Using LDA (VWN) as implemented in FLEUR MaX-R8.1, we computed the densities of states at the Fermi level of 9 crystals that contain tantalum. The table below summarizes these values. The crystal structures used here had been relaxed beforehand with a different method, PBEsol. No calculation is needed for the mean atomic mass, which follows from the formula of each crystal.

```
crystal	mean atomic mass (u)	DOS at the Fermi level (states/eV per atom)
Ta3Ir3SiGe2 (P-6)	143.7	0.90
Ta3Ru3SiGe2 (P-6)	113.3	0.71
Ta3Ni3SiGe2 (P-6)	99.1	0.88
TaNbVC3 (P3m1)	60.1	0.40
Ta3Co3SiGe2 (P-6)	99.2	0.75
TaVWC3 (P3m1)	75.3	0.48
TiTaVC3 (P3m1)	52.6	0.34
Ta3Pt3SiGe2 (P-6)	144.6	0.60
TaVMoC3 (P3m1)	60.6	0.52
```

The density of states at the Fermi level ranges from 0.34 states/eV per atom for TiTaVC3 up to 0.90 states/eV per atom for Ta3Ir3SiGe2. There is a broad tendency for the mean atomic mass to be higher in crystals whose density of states at the Fermi level is higher.

The trend does not hold for Ta3Ni3SiGe2 and Ta3Pt3SiGe2. Although the density of states at the Fermi level of Ta3Ni3SiGe2, 0.88 states/eV per atom, is higher than that of Ta3Pt3SiGe2, 0.60 states/eV per atom, its mean atomic mass is lower, at 99.1 u against 144.6 u. The 5 crystals that contain germanium have a mean density of states at the Fermi level of 0.77 states/eV per atom, while the others average 0.43 states/eV per atom.